### Densities of states near the Fermi level in a set of crystals with the rock-salt structure

In the following table I have gathered the densities of states near the Fermi level of 11 crystals with the rock-salt structure, which were obtained from PBEsol calculations carried out in FLEUR. All calculations were done on structures that had previously been relaxed with PBE. While the other values come from the calculations, the mean atomic mass is fixed by the formula of each crystal.

```
crystal,DOS within 0.2 eV of the Fermi level (states/eV per atom),mean atomic mass (u)
ErAs,8.13,121.09
TaC,0.32,96.48
GaSb,0.59,95.74
InSe,0.51,96.90
AlAs,0.42,50.95
NiH,0.42,29.85
NbP,0.74,61.94
YP,0.11,59.94
ZnTe,0.51,96.49
HfS,0.59,105.28
LaBi,0.14,173.94
```

For these crystals, the mean atomic mass and the density of states near the Fermi level vary without any clear connection to each other.